**Table of density, maximum atomic spin moment and volume per atom for crystals that contain selenium**

Here are 16 crystals that contain selenium with their density, maximum atomic spin moment and volume per atom. The values come from PBE+D3(BJ) calculations run in GPAW 26.7.0.

```
crystal	density (g/cm³)	max. spin moment of an atom (μB)	volume per atom (Å³)
ReW2MoSe8 (P-6m2)	9.0	0.28	19.62
ReWSe2S2 (P3m1)	9.0	0.36	18.22
ReTeSe (P3m1)	10.3	0.36	21.16
TiReSe2S2 (P3m1)	6.7	0.37	18.94
VBiSe2O2 (P-6m2)	7.5	0.39	16.55
ReMo2SeS5 (P3m1)	6.5	0.43	17.55
VW3Se2S6 (P3m1)	7.4	0.70	17.74
VW3Se3S5 (P3m1)	7.6	0.72	18.08
VTeSe (R3m)	6.6	0.76	21.47
VWMo2Se8 (P-6m2)	7.5	0.79	19.58
Nb3VSe4S4 (P3m1)	5.5	0.80	19.40
NbVSe4 (P-6m2)	6.3	0.90	20.25
NbVSe4 (P2/m)	6.4	0.91	19.89
Hf2VSe2S4 (Cm)	6.2	1.09	20.70
VSn2Se4S2 (C2/m)	5.5	1.16	22.43
Fe2TeSe (P4/nmm)	7.0	1.85	18.90
```

The maximum atomic spin moment runs from 0.28 μB for ReW2MoSe8 up to 1.85 μB for Fe2TeSe. As a rule, though with exceptions, the maximum atomic spin moment is smaller where the density is higher. This does not hold for Fe2TeSe and Nb3VSe4S4, though: the density of Fe2TeSe is higher (7.0 g/cm³ compared with 5.5 g/cm³), yet its maximum atomic spin moment is larger than that of Nb3VSe4S4 (1.85 μB compared with 0.80 μB). The same thing happens with VW3Se3S5 and TiReSe2S2. With 7.6 g/cm³, VW3Se3S5 has the higher density (against 6.7 g/cm³ for TiReSe2S2), but its maximum atomic spin moment is larger: 0.72 μB against 0.37 μB. Splitting the table: 5 crystals contain rhenium, and their mean maximum atomic spin moment is 0.36 μB, against 0.92 μB for the remaining ones.